### Crystals of space group R-3m, calculated maximum zone-centre phonon frequency without LO shift, volume per atom and density

Calculated values (MACE-MPA-0, MACE 0.3.16) of the maximum zone-centre phonon frequency without LO shift, volume per atom and density for 12 crystals of space group R-3m follow.

| crystal | max. phonon at Γ, no LO shift (cm⁻¹) | volume per atom (Å³) | density (g/cm³) |
|---|---|---|---|
| ZnSiN2 | 665 | 8.909 | 5.66 |
| CoNiCu2 | 252 | 11.363 | 8.94 |
| Li4AlCu2Ag | 403 | 14.272 | 4.21 |
| NaTiO2 | 534 | 10.944 | 3.90 |
| In4CoAu | 194 | 22.114 | 8.95 |
| Hf4WC5 | 685 | 12.052 | 13.20 |
| Li7AgO4 | 796 | 13.494 | 2.26 |
| CaZrP2 | 313 | 21.325 | 3.76 |
| TiWC2 | 658 | 10.160 | 10.45 |
| Zn4SnS5 | 273 | 18.003 | 4.99 |
| ZrVH4 | 1320 | 7.931 | 5.10 |
| TaNiSi4 | 381 | 14.639 | 6.65 |

Volume per atom and maximum zone-centre phonon frequency without LO shift tend to move in opposite directions in this table. The tendency fails for Li4AlCu2Ag and CoNiCu2. Although Li4AlCu2Ag has the larger volume per atom (14.272 Å³ against 11.363 Å³), its maximum zone-centre phonon frequency without LO shift is higher (403 cm⁻¹ against 252 cm⁻¹).